Crystals of space group P31m that contain phosphorus and their calculated transverse speed of sound, formation energy, lattice parameter c and density

In this exercise we examine 11 crystals of space group P31m that contain phosphorus. The table reports their transverse speed of sound, formation energy, lattice parameter c and density, each calculated with PET-OMat-S as implemented in UPET.

\begin{tabular}{lrrrr}
\hline
crystal & transverse speed of sound (km/s) & formation energy (eV/atom) & c (Å) & density (g/cm³) \\
\hline
Al6P5N & 4.52 & -0.687 & 6.1263 & 2.5 \\
AlGa2In3As3P3 & 2.64 & -0.274 & 6.8190 & 4.6 \\
B6As2PN3 & 5.26 & 0.015 & 4.9962 & 4.2 \\
Ga6PN5 & 4.09 & -0.397 & 5.4228 & 5.5 \\
Ga6Sb3AsP2 & 2.52 & -0.199 & 6.8765 & 4.9 \\
Ga5InAs3P3 & 2.85 & -0.323 & 6.6221 & 4.7 \\
GaIn5As3P3 & 2.43 & -0.235 & 6.9611 & 4.9 \\
Ga6P5N & 3.57 & -0.370 & 6.1981 & 4.3 \\
Al2In3BSb3P3 & 2.65 & -0.116 & 6.8539 & 4.6 \\
Al3GaB2P6 & 4.68 & -0.345 & 6.1009 & 2.8 \\
Ga6Sb3As2P & 2.47 & -0.200 & 6.9148 & 5.1 \\
\hline
\end{tabular}

On the whole, crystals with a larger lattice parameter c have a lower transverse speed of sound. One exception is Al6P5N. Its lattice parameter c of 6.1263 Å exceeds the 5.4228 Å of Ga6PN5, while its transverse speed of sound, at 4.52 km/s, is higher than that of Ga6PN5, at 4.09 km/s. Averaged over the 4 crystals that contain nitrogen, the transverse speed of sound is 4.36 km/s. For the remaining crystals the mean is 2.89 km/s. The transverse speed of sound ranges from 2.43 km/s for GaIn5As3P3 to 5.26 km/s for B6As2PN3. Whether each of these crystals can be made is not settled by calculations of this kind. Some of them exist only on paper.